The table below lists maximum atomic spin moment, change in volume per atom and distance to the site's neighbours for 9 point defects in crystals that contain titanium, calculated with PBEsol in VASP.

```json
[
  {"crystal": "Ti3AlCu6", "crystal structure": "Amm2", "defect": "16.7% Co", "max. spin moment of an atom (μB)": 0.0, "change in volume (%)": -2.11, "mean distance to neighbours (Å)": 2.7482},
  {"crystal": "TiCo2", "crystal structure": "cubic Laves", "defect": "Mn-doped, cell of 24 atoms", "max. spin moment of an atom (μB)": 3.1, "change in volume (%)": -0.68, "mean distance to neighbours (Å)": 2.7175},
  {"crystal": "Ti2Al3Co", "crystal structure": "P4mm", "defect": "16.7% Zn", "max. spin moment of an atom (μB)": 0.3, "change in volume (%)": -0.64, "mean distance to neighbours (Å)": 2.8354},
  {"crystal": "TiFe2Sn", "crystal structure": "Heusler", "defect": "Sb-doped, cell of 32 atoms", "max. spin moment of an atom (μB)": 0.0, "change in volume (%)": -0.03, "mean distance to neighbours (Å)": 2.5615},
  {"crystal": "TiNiO3", "crystal structure": "R-3", "defect": "Ta-doped, cell of 40 atoms", "max. spin moment of an atom (μB)": 1.4, "change in volume (%)": 1.40, "mean distance to neighbours (Å)": 1.9984},
  {"crystal": "TiSiGe2N4O2", "crystal structure": "P1", "defect": "25% C", "max. spin moment of an atom (μB)": 0.4, "change in volume (%)": 3.19, "mean distance to neighbours (Å)": 1.9134},
  {"crystal": "Y3TiO6", "crystal structure": "P-62m", "defect": "5.56% P", "max. spin moment of an atom (μB)": 0.4, "change in volume (%)": 3.43, "mean distance to neighbours (Å)": 2.2860},
  {"crystal": "HfTiV2O8", "crystal structure": "Pm", "defect": "12.5% Cl", "max. spin moment of an atom (μB)": 1.6, "change in volume (%)": 4.15, "mean distance to neighbours (Å)": 2.3470},
  {"crystal": "TiMnNi2O6", "crystal structure": "R3", "defect": "Pb-doped, cell of 40 atoms", "max. spin moment of an atom (μB)": 2.5, "change in volume (%)": 4.64, "mean distance to neighbours (Å)": 2.3233}
]
```

In general, the distance to the site's neighbours is smaller where the change in volume per atom is larger. HfTiV2O8 with 12.5% Cl and Ta-doped TiNiO3 do not follow the tendency. The change in volume per atom is 4.15 % for HfTiV2O8 with 12.5% Cl and 1.40 % for Ta-doped TiNiO3, so larger for HfTiV2O8 with 12.5% Cl, while the distance to the site's neighbours of HfTiV2O8 with 12.5% Cl (2.3470 Å) is larger than that of Ta-doped TiNiO3 (1.9984 Å). Likewise, Pb-doped TiMnNi2O6 has the larger change in volume per atom when compared with TiSiGe2N4O2 with 25% C, with 4.64 % against 3.19 %. Its distance to the site's neighbours is nevertheless larger: 2.3233 Å for Pb-doped TiMnNi2O6 and 1.9134 Å for TiSiGe2N4O2 with 25% C.